Each row of the table is one of 9 crystals of the NiAs type. The columns hold lattice parameter a and formation energy, and these were computed in VASP 6.6.1 with rSCAN.

```
crystal  a (Å)  formation energy (eV/atom)
GaAs      3.75                     -0.0036
NiTe      3.99                     -0.1607
NiSe      3.65                     -0.2679
MgSe      3.84                     -1.4467
SiGe      3.77                      0.4770
ZrC       3.30                     -0.5013
InN       3.26                      0.2360
VN        2.75                     -1.2605
NiS       3.41                     -0.3673
```

Put the formation energy column next to the lattice parameter a column and no pattern appears. In this set there is no clear link between them. For the lattice parameter a, the two ends of the range are NiTe and VN. NiTe sits at the top with 3.99 Å, and VN sits at the bottom with 2.75 Å.